**Calculated minimum optical phonon frequency, longitudinal speed of sound, elastic constant C11 and formation energy of crystals that contain sulfur**

For 18 crystals that contain sulfur, MACE 0.3.16 calculations at the MACE-MPA-0 level give the minimum optical phonon frequency, longitudinal speed of sound, elastic constant C11 and formation energy shown below.

```
crystal,min. optical phonon at Γ (cm⁻¹),longitudinal speed of sound (km/s),C11 (GPa),formation energy (eV/atom)
Cu3SbS4 (P-43m),71,4.39,79.3,-0.23
BPS4 (I-4),115,5.15,67.7,-0.26
FeNi3S8 (R-3),129,6.52,207.6,-0.31
SnS2 (Fd-3m),58,4.25,65.9,-0.39
Zn2Hg2SeS3 (P3m1),24,3.65,78.9,-0.43
Cr3FeS8 (R-3),156,6.54,176.9,-0.46
In2S3 (R-3c),57,4.73,118.7,-0.52
Zn4Te2SeS (P3m1),31,3.87,74.5,-0.58
Cd6TeSe2S3 (P3m1),21,3.48,64.6,-0.59
Zn3HgSeS3 (P3m1),33,4.19,91.9,-0.60
SrGeS3 (cubic perovskite),-109,4.78,111.6,-0.77
Mg2Cd4Se3S3 (P3m1),24,3.97,67.6,-0.86
Mg3HgTe2S2 (P3m1),27,3.77,64.3,-0.88
KInS2 (I4/mcm),64,3.53,40.5,-0.92
Mg4Ta2S9 (P-3c1),32,4.63,98.2,-1.11
LaTlSeS (R3m),37,3.18,67.9,-1.50
La3Sb2S (P-3m1),66,4.00,91.9,-1.55
SrHfS3 (cubic perovskite),-60,5.03,146.4,-1.69
```

Crystals with a higher elastic constant C11 mostly have a higher longitudinal speed of sound as well. Zn3HgSeS3 and BPS4 break the pattern. The elastic constant C11 of Zn3HgSeS3 is higher (91.9 GPa against 67.7 GPa), but its longitudinal speed of sound is lower (4.19 km/s against 5.15 km/s). Zn2Hg2SeS3 likewise runs against the trend. Its elastic constant C11 of 78.9 GPa is higher than the 65.9 GPa of SnS2, while its longitudinal speed of sound of 3.65 km/s is lower than the 4.25 km/s of SnS2. Any negative value in the table is an imaginary frequency, which shows that the structure is not stable in this form.